### Results for crystals that contain oxygen: net spin moments per atom

For 13 crystals that contain oxygen, the table reports the net spin moments per atom as calculated with PBEsol in VASP. The crystal structures come from an earlier relaxation with a different method, PBE. The mean atomic mass listed here derives from the formula and needs no calculation.

| crystal | structure | mean atomic mass (u) | net moment per atom (μB) |
|---|---|---|---|
| Mg6MnO8 | Fm-3m | 21.9 | 0.200 |
| Na2FeO4 | Cmcm | 23.7 | 0.286 |
| NaFe2O3 | P-3m1 | 30.4 | 1.504 |
| FeNiO3 | R32 | 32.5 | 0.000 |
| Co3NiO6 | R3 | 33.1 | 0.100 |
| Co2CuO4 | spinel | 35.1 | 0.150 |
| MnO | NiAs type | 35.5 | 0.000 |
| NiO | NiAs type | 37.3 | 0.000 |
| ZrCo2WO8 | Amm2 | 43.4 | 0.664 |
| MnRh2O4 | spinel | 46.4 | 0.000 |
| ZrHf2MoO8 | Pmm2 | 56.0 | 0.167 |
| La2MoN2O2 | P-6m2 | 62.0 | 0.148 |
| CrAuO2 | R-3m | 70.2 | 0.750 |

The table reveals no clear link between the net spin moment per atom and the mean atomic mass. Averaged over the 3 crystals that contain iron, the net spin moment per atom is 0.597 μB. The remaining crystals average 0.218 μB.